Survey of elastic constant C44 and formation energy across crystals that contain molybdenum

We consider 9 crystals that contain molybdenum. Their elastic constant C44 and formation energy were computed in the unnamed code at the HSE06 level and are listed below.

```
crystal,structure,C44 (GPa),formation energy (eV/atom)
V3MoN4,P-6m2,280.64,-1.085
TaMo2N3,R32,175.48,-0.601
Pt4Mo,I4/m,150.72,-0.310
Mo3Ge,Pm-3n,122.70,-0.171
TaMo7,P4/mmm,113.01,-0.072
VMo3,Fm-3m,84.74,-0.115
NbVMo2,F-43m,21.46,-0.079
VMo,CsCl type,18.29,-0.146
HfMoSi2C4,P3m1,1.72,0.106
```

On the whole, the elastic constant C44 is lower where the formation energy is higher. This is a tendency, not a law. TaMo7 is an exception. Its formation energy is higher than that of VMo (−0.072 eV/atom against −0.146 eV/atom). Yet its elastic constant C44, 113.01 GPa, is higher than that of VMo, 18.29 GPa. The elastic constant C44 reaches its maximum for V3MoN4 and its minimum for HfMoSi2C4. The two values are 280.64 GPa and 1.72 GPa.